Calculations with WC in FLEUR give the maximum atomic spin moment and degree of spin polarisation near the Fermi level of the 11 crystals that contain manganese listed below. The geometries are those obtained by relaxing each crystal with r2SCAN. Unlike the other columns, the mean atomic mass comes from the chemical formula, not from the calculations.

| crystal | max. spin moment of an atom (μB) | degree of spin polarisation (%) | mean atomic mass (u) |
|---|---|---|---|
| Mn3Si (Pm-3n) | 0.7 | 40.80 | 48 |
| Mn2AlCo4Ge (P4/mmm) | 2.8 | 93.65 | 56 |
| MnCo (CsCl type) | 2.7 | 82.24 | 57 |
| Mn3Ge (Cu3Au type) | 2.3 | 53.50 | 59 |
| Mn4Ga5Ni (P4/mmm) | 2.6 | 21.90 | 63 |
| MnCu2Sn (Cmcm) | 3.4 | 25.89 | 75 |
| Mn2Sb (P4/nmm) | 3.7 | 18.08 | 77 |
| MnCo2Pb (Heusler) | 3.3 | 53.48 | 95 |
| MnNiPdPt (P2/m) | 3.8 | 19.51 | 104 |
| MnPt3 (Cu3Au type) | 3.7 | 25.75 | 160 |
| MnAu3 (Cu3Au type) | 4.1 | 42.09 | 161 |

In general, the mean atomic mass is higher where the maximum atomic spin moment is larger, though not in every case. Compare Mn2AlCo4Ge with Mn3Ge: a larger maximum atomic spin moment for Mn2AlCo4Ge (2.8 μB against 2.3 μB) comes with a lower mean atomic mass (56 u against 59 u). MnAu3 has the largest maximum atomic spin moment in the table, 4.1 μB, and Mn3Si has the smallest, at 0.7 μB.